For this table we took 7 crystals that contain hafnium and ran SevenNet-l3i5 calculations in SevenNet 0.13.0 to get their mean nearest-neighbour distance and density. We did not compute the mean atomic mass. We just read it off the chemical formula. The calculations said nothing about whether all of these crystals can be made. A few of them exist only on paper.

| crystal | structure | mean nearest-neighbour distance (Å) | mean atomic mass (u) | density (g/cm³) |
|---|---|---|---|---|
| ZrHf2GeO8 | P-4m2 | 2.015 | 54.07 | 8.0 |
| HfMo3N4 | P4/mmm | 2.149 | 65.30 | 10.2 |
| Hf4N3 | I4/mmm | 2.232 | 108.00 | 13.4 |
| HfSnPb2O6 | Fm-3m | 2.241 | 80.76 | 9.5 |
| HfWC2 | P-3m1 | 2.269 | 96.59 | 13.6 |
| HfTi3S8 | Cmmm | 2.395 | 48.21 | 3.9 |
| HfNi2PdGe2 | P4mm | 2.467 | 91.26 | 10.2 |

HfWC2 stood out with the highest density of the set, 13.6 g/cm³, and HfTi3S8 with the lowest density, 3.9 g/cm³. Crystals whose density was higher usually had a mean atomic mass that was higher as well, with some exceptions.

One exception was HfMo3N4 against HfSnPb2O6. HfMo3N4 had the higher density (10.2 g/cm³ against 9.5 g/cm³), yet its mean atomic mass was lower, 65.30 u against 80.76 u. We found that HfSnPb2O6 was less dense than HfMo3N4 even though its atoms were heavier. The reason was that they took up more room: 14.183 Å³ per atom against 10.589 Å³.